Listed below are 9 tellurium-doped crystals that contain selenium together with their distance to the site's neighbours, change in volume per atom and gap between filled and empty levels. These quantities were computed at the PBE level, and GPAW was used for all calculations.

```json
[
  {"crystal": "NbCu3Se4", "crystal structure": "P-43m", "defect": "Te-doped, cell of 32 atoms", "mean distance to neighbours (Å)": 2.6191, "change in volume (%)": 0.9, "gap between filled and empty levels (eV)": 1.3},
  {"crystal": "ZrSeS", "crystal structure": "Imma", "defect": "Te-doped, cell of 24 atoms", "mean distance to neighbours (Å)": 2.9160, "change in volume (%)": 1.1, "gap between filled and empty levels (eV)": 0.0},
  {"crystal": "ZnCdSe2", "crystal structure": "P3m1", "defect": "Te-doped, cell of 36 atoms", "mean distance to neighbours (Å)": 2.7309, "change in volume (%)": 1.2, "gap between filled and empty levels (eV)": 0.5},
  {"crystal": "Pb2SeS", "crystal structure": "R-3m", "defect": "Te-doped, cell of 28 atoms", "mean distance to neighbours (Å)": 3.2000, "change in volume (%)": 1.2, "gap between filled and empty levels (eV)": 0.4},
  {"crystal": "SiGeSe2S2", "crystal structure": "C2", "defect": "Te-doped, cell of 36 atoms", "mean distance to neighbours (Å)": 2.5457, "change in volume (%)": 1.4, "gap between filled and empty levels (eV)": 1.5},
  {"crystal": "Sn2SeS3", "crystal structure": "Ima2", "defect": "Te-doped, cell of 24 atoms", "mean distance to neighbours (Å)": 2.8975, "change in volume (%)": 1.6, "gap between filled and empty levels (eV)": 0.4},
  {"crystal": "MnZn5Se6", "crystal structure": "Pmm2", "defect": "Te-doped, cell of 24 atoms", "mean distance to neighbours (Å)": 2.6608, "change in volume (%)": 1.8, "gap between filled and empty levels (eV)": 0.3},
  {"crystal": "Zn2CdSe3", "crystal structure": "P3m1", "defect": "Te-doped, cell of 24 atoms", "mean distance to neighbours (Å)": 2.6365, "change in volume (%)": 1.9, "gap between filled and empty levels (eV)": 0.7},
  {"crystal": "Hf2Si2SeS", "crystal structure": "P4mm", "defect": "Te-doped, cell of 24 atoms", "mean distance to neighbours (Å)": 2.9419, "change in volume (%)": 17.9, "gap between filled and empty levels (eV)": 0.0}
]
```

In most cases, the distance to the site's neighbours is smaller where the gap between filled and empty levels is larger. This tendency does not hold for Te-doped Pb2SeS and Te-doped ZrSeS. Although Te-doped Pb2SeS has the larger gap between filled and empty levels of the two (0.4 eV against 0.0 eV), its distance to the site's neighbours, 3.2000 Å, is larger than that of Te-doped ZrSeS, 2.9160 Å.